**Calculated shear modulus, bulk modulus and transverse speed of sound of crystals of space group Cm**

Calculations with r2SCAN in VASP gave the shear modulus, bulk modulus and transverse speed of sound of 11 crystals of space group Cm. The table below shows the results.

```
crystal      shear modulus (GPa)  bulk modulus (GPa)  transverse speed of sound (km/s)
Ag2HgSiTe3S                   12               31.59                               1.4
GaAgHg2SeS3                   16               58.13                               1.6
In3SbAsP                      28               55.21                               2.3
AlGa3Sb4                      34               54.06                               2.6
GaIn2AsP2                     38               69.23                               2.8
Ga3SbAsP                      45               69.54                               3.0
Al3SbAsP                      42               72.40                               3.4
SiGe                          63               86.20                               4.0
Ga3AlN4                      116              201.04                               4.6
B3SbAsP                      127              135.23                               5.0
Si2GeO6                      139              236.00                               5.4
```

Si2GeO6 has the highest shear modulus in the table (139 GPa). The lowest belongs to Ag2HgSiTe3S (12 GPa). The transverse speed of sound and the shear modulus tend to rise together. A higher transverse speed of sound usually goes with a higher shear modulus. Compare Al3SbAsP and Ga3SbAsP. The transverse speed of sound is 3.4 km/s for Al3SbAsP and 3.0 km/s for Ga3SbAsP. The shear modulus is 42 GPa for Al3SbAsP and 45 GPa for Ga3SbAsP. So Al3SbAsP has the higher transverse speed of sound but the lower shear modulus.